Crystals that contain scandium: band gap and effective hole mass

This table covers 8 crystals that contain scandium. It gives their band gap and effective hole mass, calculated with rev-vdW-DF2. The program was CP2K. Structures: relaxed first with PBEsol, a separate method. The mean atomic mass is not a calculated result. It follows from the formula.

| crystal | structure | mean atomic mass (u) | band gap (eV) | hole mass (mₑ) |
|---|---|---|---|---|
| Sc2O3 | C2/m | 27.6 | 3.807 | 2.44 |
| Sc2InBN4 | P2/m | 33.9 | 0.313 | 0.65 |
| Sc4InN5 | I4/m | 36.5 | 0.975 | 0.45 |
| YScNb2O8 | P2 | 37.3 | 3.325 | 2.30 |
| YSc2Ga2N5 | Immm | 38.8 | 0.857 | 0.41 |
| Y2ScAlGa4N8 | C2/m | 40.0 | 1.338 | 0.59 |
| CsScCl4 | P4_2/nmc | 53.3 | 4.571 | 2.01 |
| MgScSe2I | I-4m2 | 70.8 | 1.568 | 1.21 |

There is a positive tendency. Where the effective hole mass is larger, the band gap is mostly larger too. Not every pair fits. For Sc2InBN4 the effective hole mass is 0.65 mₑ and the band gap is 0.313 eV. For Sc4InN5 they are 0.45 mₑ and 0.975 eV. The band gap of Sc2InBN4 is smaller, although its effective hole mass is larger. Of the crystals listed, 4 contain nitrogen. Mean effective hole mass: 0.53 mₑ. Mean for the remainder: 1.99 mₑ.